### Survey of crystals that contain cobalt with respect to net spin moment per atom and Fermi velocity

Calculations with PW91 in GPAW 26.7.0 were carried out for 7 crystals that contain cobalt. The table gives the resulting net spin moment per atom and Fermi velocity. Prior to these calculations, all structures were relaxed with PBEsol.

```
crystal	net moment per atom (μB)	mean Fermi velocity (×10⁵ m/s)
CoCu2Sn (P4mm)	0.186	4.1
CoIrRu (P3m1)	0.422	4.1
CoRhRu (P3m1)	0.447	3.9
CoCu (CsCl type)	0.728	3.3
MgCoO2 (R-3m)	0.750	1.4
CoCu (R-3m)	0.770	3.5
CoAg (WC type)	0.825	3.3
```

No crystal in the table exceeds the net spin moment per atom of CoAg, which is 0.825 μB, and none falls below that of CoCu2Sn, which is 0.186 μB. Crystals with a higher Fermi velocity tend to have a smaller net spin moment per atom, although the relation is not strict. The tendency does not hold for CoCu (R-3m) and CoCu (CsCl type): with 3.5 ×10⁵ m/s the Fermi velocity of CoCu (R-3m) is higher than the 3.3 ×10⁵ m/s of CoCu (CsCl type), while the net spin moment per atom of CoCu (R-3m), 0.770 μB, is larger than that of CoCu (CsCl type), 0.728 μB.